**Calculated formation energies of crystals of space group I4/mmm**

Listed below are the formation energies of 8 crystals of space group I4/mmm, as calculated with PBE in SIESTA. No calculation is needed for the mean atomic mass, which follows from the formula alone.

```
crystal	mean atomic mass (u)	formation energy (eV/atom)
Li2PbSb2O7	48	-1.3239
CaLa2Cu2O6	49	-2.3525
SrLa2Cu2O6	54	-2.3391
BaLa2Cu2O6	58	-2.3004
TaNb2C3	67	-0.6634
TaAl2Ni	73	-0.0681
Zr3Hf2Se10	95	-1.0474
CaLiZr2Pt12	161	-0.7787
```

Sorting by mean atomic mass brings out a trend: the formation energy is mostly higher where the mean atomic mass is higher, even if not in every case. One exception is SrLa2Cu2O6: its mean atomic mass is higher than that of Li2PbSb2O7 (54 u against 48 u), yet its formation energy is lower, at -2.3391 eV/atom against -1.3239 eV/atom. Along CaLa2Cu2O6 -2.3525 eV/atom, SrLa2Cu2O6 -2.3391 eV/atom, BaLa2Cu2O6 -2.3004 eV/atom, where one element moves down its group of the periodic table, the formation energy goes up at every step. For the crystals that contain lanthanum, 3 in number, the mean formation energy is -2.3307 eV/atom. The rest come to -0.7763 eV/atom. The highest formation energy in the table belongs to TaAl2Ni, at -0.0681 eV/atom, and the lowest to CaLa2Cu2O6, at -2.3525 eV/atom.